**Transverse speed of sound, shear modulus, formation energy and Poisson's ratio for a set of crystals of two elements**

The table below lists the transverse speed of sound, shear modulus, formation energy and Poisson's ratio of 8 crystals of two elements, calculated with PET-MAD-S 1.6 in UPET.

```
crystal,transverse speed of sound (km/s),shear modulus (GPa),formation energy (eV/atom),Poisson's ratio
Na2Ga3 (I4/mmm),1.80,11.96,-0.17,0.336
MoB2 (P6/mmm),4.38,142.37,-0.28,0.233
Lu2Mg (R32),1.24,12.04,0.04,0.374
Ge4C (I-4m2),3.23,58.59,0.41,0.251
InN (zinc blende),2.78,53.19,-0.11,0.330
MgTe (wurtzite),1.90,13.41,-1.08,0.330
Zr3C2 (P-3m1),3.46,74.09,-0.88,0.241
LaMg (CsCl type),1.95,16.34,-0.13,0.289
```

At the top of the range in Poisson's ratio sits Lu2Mg with 0.374, and at the bottom MoB2 with 0.233. As a rule, the Poisson's ratio tends to be lower where the transverse speed of sound is higher.

An example that does not fit is InN, whose transverse speed of sound (2.78 km/s) is higher than that of LaMg (1.95 km/s), although its Poisson's ratio (0.330) is higher than that of LaMg (0.289). Splitting the table helps here: 3 crystals contain magnesium, with a mean Poisson's ratio of 0.331, while the other crystals average 0.278.